**Fermi velocity and density of states near the Fermi level in a set of crystals of two elements**

We calculated the Fermi velocity and density of states near the Fermi level of 7 crystals of two elements with PBEsol, using Elk 10.4.9, and the results are collected in the table. The structures used here were not relaxed with the same method. They had been relaxed earlier with r2SCAN. Unlike the other columns, the mean atomic mass needs no calculation beyond the chemical formula.

\begin{tabular}{lrrrr}
\hline
crystal & structure & mean Fermi velocity (×10⁵ m/s) & mean atomic mass (u) & DOS within 0.2 eV of the Fermi level (states/eV per atom) \\
\hline
HfN & rock salt & 10.9 & 96.2 & 0.30 \\
V2H & C222 & 3.4 & 34.3 & 0.67 \\
ReW3 & Immm & 6.2 & 184.4 & 0.65 \\
PtRu3 & Imm2 & 3.9 & 124.6 & 1.09 \\
In2Ir & P4/mmm & 7.9 & 140.6 & 0.29 \\
ZnTe & NiAs type & 5.2 & 96.5 & 0.31 \\
ScGa2 & P6/mmm & 5.7 & 61.5 & 0.40 \\
\hline
\end{tabular}

The Fermi velocity and the density of states near the Fermi level tend to run against each other. Where the Fermi velocity is higher, the density of states near the Fermi level is mostly lower. One exception is ReW3 compared with ZnTe. Although the Fermi velocity of ReW3 is higher, at 6.2 ×10⁵ m/s against 5.2 ×10⁵ m/s, its density of states near the Fermi level of 0.65 states/eV per atom is higher than the 0.31 states/eV per atom of ZnTe. The density of states near the Fermi level spans from 0.29 states/eV per atom for In2Ir up to 1.09 states/eV per atom for PtRu3.